The table below lists the density, transverse speed of sound and linear thermal expansion coefficient at 300 K of 11 crystals that contain lutetium, as calculated with PBEsol in VASP. Unlike the other columns, the mean atomic mass is obtained from the formula alone and was not calculated.

| crystal | density (g/cm³) | transverse speed of sound (km/s) | linear thermal expansion at 300 K (×10⁻⁶/K) | mean atomic mass (u) |
|---|---|---|---|---|
| LuTi3N4 (Pm-3m) | 7.62 | 4.9 | 8.20 | 46.8 |
| Lu2YB6 (R-3m) | 8.28 | 4.6 | 6.01 | 56.0 |
| LuTiN2 (P4/mmm) | 9.36 | 4.4 | 10.33 | 62.7 |
| LuN (rock salt) | 12.10 | 3.6 | 8.00 | 94.5 |
| LuYV2O8 (I-4m2) | 5.29 | 3.2 | 3.89 | 41.1 |
| Lu2VPO8 (I-4m2) | 6.40 | 3.1 | 4.14 | 46.7 |
| Lu3TlC (Pm-3m) | 11.72 | 2.6 | 8.54 | 148.3 |
| LuNi2 (cubic Laves) | 11.46 | 2.3 | 11.61 | 97.5 |
| LuMg (CsCl type) | 6.65 | 2.0 | 14.35 | 99.6 |
| LuInPd2 (Heusler) | 11.51 | 1.9 | 14.10 | 125.7 |
| LuAu2 (I4/mmm) | 16.32 | 1.7 | 12.43 | 189.6 |

Crystals with a higher transverse speed of sound are generally found to have a lower mean atomic mass, although the trend is not followed in every case. Exceptions do occur. For Lu2YB6, a transverse speed of sound of 4.6 km/s is found together with a mean atomic mass of 56.0 u, and for LuYV2O8, a transverse speed of sound of 3.2 km/s together with a mean atomic mass of 41.1 u. Thus Lu2YB6 has the higher transverse speed of sound, but its mean atomic mass is higher.

If the crystals that contain nitrogen are taken separately, 3 in number, their mean transverse speed of sound is found to be 4.3 km/s, compared with 2.7 km/s for the remainder. At one end of the range lies LuTi3N4, whose transverse speed of sound of 4.9 km/s is the highest in the table. At the other end lies LuAu2, with 1.7 km/s.